LDA calculations in VASP supply the minimum direct gap and volume per atom for the 10 crystals that contain phosphorus of this table. Mean atomic masses come from the chemical formulas, not from the calculations.

```
crystal               minimum direct gap (eV)  mean atomic mass (u)  volume per atom (Å³)
GaIn4P5 (Cm)                             0.73                    68                23.695
AlGaAsP (Pmm2)                           1.32                    51                21.072
AlIn2P3 (P3m1)                           1.19                    58                23.182
LiMgP (half-Heusler)                     2.56                    21                17.249
In5AsP4 (R3m)                            0.28                    77                25.315
SrMg2P2 (P-3m1)                          2.14                    40                22.132
Ga2In4As3P3 (Cm)                         0.21                    76                24.262
NiSi3P4 (I-42m)                          0.48                    33                17.029
Ga2In3As2P3 (Imm2)                       0.33                    73                23.638
K5AuBiP (P6_3mc)                         0.46                    79                33.821
```

The volume per atom and the mean atomic mass mostly rise together across the table. One exception is GaIn4P5. It has a larger volume per atom than Ga2In3As2P3, 23.695 Å³ against 23.638 Å³, but a lower mean atomic mass, 68 u against 73 u.